### Films that contain silicon compared by electron affinity and ionisation energy

We report here the electron affinity and ionisation energy of 13 films that contain silicon. Each value comes from a PBE calculation run in GPAW. The crystal structures used here had been relaxed beforehand with PBEsol.

```
crystal,crystal structure,film,electron affinity (eV),ionisation energy (eV)
SiO2(0001),–,"9 Å, O at the surface",4.556,8.4
SiGeO4(010),Cmmm,9.2 Å,5.410,7.4
Si2Ge2SnPbN8(100),–,"14 Å, Pb at the surface",5.148,5.2
SiTe2(110),I-42d,20.0 Å,4.177,5.1
Si3SnC4(11-20),P3m1,8.0 Å,4.363,4.8
Si3GeC2(010),Cc,10.1 Å,4.753,4.8
SiGeSnN4(100),–,"14 Å, Sn at the surface",4.656,4.8
Si3GeSnC3(010),Cm,6.9 Å,4.609,4.6
Si2GeSn(11-20),R3m,"8.1 Å, H-capped",3.464,4.6
TaPtSi2(100),Pmn2_1,7.0 Å,4.530,4.6
Si5Sn(010),Imm2,"11.9 Å, H-capped",3.705,4.3
SiSn(10-11),R-3m,"7.1 Å, H-capped",3.970,4.2
ScNbSi2(100),Pmn2_1,3.7 Å,4.062,4.1
```

The electron affinity and the ionisation energy tend to rise together: a larger electron affinity usually comes with a higher ionisation energy. An exception is found in Si3GeSnC3(010) and SiTe2(110). The electron affinity is 4.609 eV for Si3GeSnC3(010) and 4.177 eV for SiTe2(110), so Si3GeSnC3(010) has the larger electron affinity, while its ionisation energy, 4.6 eV, is lower than that of SiTe2(110), 5.1 eV. At the upper end of the ionisation energy column stands SiO2(0001) with 8.4 eV. At the lower end stands ScNbSi2(100) with 4.1 eV. The electron affinity is almost equal for SiO2(0001) (4.556 eV) and Si3GeSnC3(010) (4.609 eV), whereas the ionisation energy is 8.4 eV for the former and 4.6 eV for the latter.